This memo reports the mean nearest-neighbour distance and surface energy of 16 films that contain manganese. All values were calculated with PET-OMat-S using UPET 0.3.1.

```
crystal            crystal structure    film  mean nearest-neighbour distance (Å)  surface energy (J/m²)
MnFe6(100)                      C2/m   4.4 Å                                 2.41                  2.776
Mn3Ir(0001)                 P6_3/mmc   8.1 Å                                 2.46                  2.449
Mn2Al(101)                    I4/mmm  10.5 Å                                 2.41                  2.613
EuMnO2(11-20)                   R-3m   3.4 Å                                 2.07                  0.586
MnCo3(111)                Cu3Au type   3.9 Å                                 2.39                  2.175
MnAl2Si(10-10)              P6_3/mmc  10.3 Å                                 2.46                  1.969
Mn2InB2(100)                    Cmmm   7.2 Å                                 2.07                  2.112
TiMnSi2(100)                  Pmn2_1   7.5 Å                                 2.41                  1.689
Mn2NiAuSb2(11-20)                R3m   6.4 Å                                 2.53                  0.821
MnP4(010)                        P-1  10.8 Å                                 2.20                  0.879
LaMnSi2(001)                    Cmcm   8.1 Å                                 2.55                  1.279
MnFe3(11-20)                   P-6m2   6.1 Å                                 2.40                  2.799
Mn2RuGe(100)                    Ama2   4.1 Å                                 2.54                  1.685
YMnSi(100)                    P4/nmm   9.7 Å                                 2.56                  1.499
NbMn(10-10)                     R-3m   4.3 Å                                 2.41                  1.839
MnFe(110)                  CsCl type   3.9 Å                                 2.43                  2.385
```

Comparing mean nearest-neighbour distance with surface energy across the table does not reveal a consistent trend. A close match in mean nearest-neighbour distance does not imply a close match in surface energy. The mean nearest-neighbour distance of MnFe3(11-20) is 2.40 Å and that of NbMn(10-10) is 2.41 Å, while the corresponding surface energies are 2.799 J/m² and 1.839 J/m².